All values in the table were calculated with PET-OMat-S using UPET 0.3.1. They cover the elastic constant C11, elastic constant C13 and elastic constant C33 of 12 crystals of space group P-4m2.

```
crystal	C11 (GPa)	C13 (GPa)	C33 (GPa)
SiC3	606.13	124	649.1
Nb2Co3Ru3	302.07	189	313.3
Hf2SiGeS2	241.36	76	220.5
MnAl2ReSi2	223.01	92	296.8
MnCoNi3Pd3	206.31	121	218.2
InB3P4	205.71	85	206.7
Li12WMoN8	182.73	32	156.6
Y4MnFe3Si4	167.65	61	93.2
Si11Sn	160.90	52	137.3
In4SbAsP2	85.25	37	69.0
MgHgSe2	67.90	37	51.7
MnHgTe2	57.66	31	41.9
```

Crystals with a higher elastic constant C33 tend to have a higher elastic constant C11 as well. The trend does not hold for MnAl2ReSi2 compared with Hf2SiGeS2. With an elastic constant C33 of 296.8 GPa against 220.5 GPa, MnAl2ReSi2 still has the lower elastic constant C11, 223.01 GPa against 241.36 GPa.